The maximum atomic spin moment and maximum gap near the Fermi level of tantalum-doped crystals

The table lists the maximum atomic spin moment and maximum gap near the Fermi level of 11 tantalum-doped crystals, calculated with PBE in VASP 6.6.1.

```
crystal	crystal structure	defect	max. spin moment of an atom (μB)	max. gap near the Fermi level (eV)
SrCaW2O8	I-4	Ta-doped, cell of 24 atoms	0.155	3.97
ZrHf3O8	I-42m	Ta-doped, cell of 48 atoms	0.661	3.93
Zr3HfO8	Pmm2	Ta-doped, cell of 24 atoms	0.608	3.82
Mg2Zr3O8	P6_3mc	Ta-doped, cell of 26 atoms	0.411	3.58
Zr2SiGeO8	I-4	Ta-doped, cell of 48 atoms	0.630	3.53
Hf3TiO8	I-42m	Ta-doped, cell of 24 atoms	0.437	3.14
CsLiTeO4	I-4	Ta-doped, cell of 28 atoms	0.199	2.68
ZrHfTi2O8	Imm2	Ta-doped, cell of 36 atoms	0.230	2.41
Ti3MnO8	P6_3mc	Ta-doped, cell of 24 atoms	3.553	0.95
Ti2Si3C5	P3m1	Ta-doped, cell of 30 atoms	0.153	0.81
PtTe2	–	Ta-doped, sheet, cell of 36 atoms	0.391	0.31
```

Knowing the maximum atomic spin moment of a crystal in this table says little about its maximum gap near the Fermi level.